# Data on crystals that contain phosphorus: volume per atom and minimum direct gap

The following data cover 14 crystals that contain phosphorus. Their volume per atom and minimum direct gap were calculated with PBE, using SIESTA.

| crystal | structure | volume per atom (Å³) | minimum direct gap (eV) |
|---|---|---|---|
| NaPN2 | I-42d | 11.155 | 4.701 |
| BP | wurtzite | 12.017 | 2.755 |
| P2O3 | Pccn | 15.308 | 2.309 |
| LiZnP | half-Heusler | 15.970 | 1.521 |
| Al2AsP | P-4m2 | 22.390 | 1.508 |
| AlBP2 | R3m | 16.432 | 1.434 |
| AlGa5P6 | Cm | 21.294 | 1.367 |
| Ga4AsP3 | Amm2 | 21.962 | 1.094 |
| Al2GaIn3As3P3 | Cm | 25.284 | 0.863 |
| GaInP2 | Cm | 23.964 | 0.843 |
| Ba3CdP2O | P4/mmm | 32.330 | 0.701 |
| AlGaIn2P4 | P3m1 | 23.983 | 0.668 |
| Na3VP2Cl2 | Fmm2 | 29.009 | 0.623 |
| B3SbP2 | I-4m2 | 14.024 | 0.559 |

Where the minimum direct gap is larger, the volume per atom is generally smaller. Compare Al2AsP with B3SbP2: the minimum direct gap is 1.508 eV for Al2AsP and 0.559 eV for B3SbP2, so larger for Al2AsP, whereas the volume per atom of Al2AsP, 22.390 Å³, is larger than that of B3SbP2, 14.024 Å³. The volume per atom ranges from 11.155 Å³ for NaPN2 to 32.330 Å³ for Ba3CdP2O.